We calculated the density and width of the top valence band for 6 crystals that contain barium, using PBE in the unnamed plane-wave code, and collected the results in the table that follows.

| crystal | structure | density (g/cm³) | top valence band width (eV) |
|---|---|---|---|
| BaTiO3 | P4mm | 5.8 | 1.39 |
| BaO | rock salt | 5.9 | 1.39 |
| BaAg2GeS4 | I-42m | 4.7 | 1.29 |
| BaTe | rock salt | 5.0 | 1.01 |
| BaS | rock salt | 4.2 | 0.98 |
| BaHCl | P4/nmm | 4.1 | 0.41 |

Looking across the table, a higher density tends to come with a larger width of the top valence band. Compare BaTe with BaAg2GeS4. The density is higher for BaTe (5.0 g/cm³ against 4.7 g/cm³), but the width of the top valence band of BaTe is smaller (1.01 eV against 1.29 eV). If you run down the column, BaO has the highest density at 5.9 g/cm³, and BaHCl has the lowest at 4.1 g/cm³.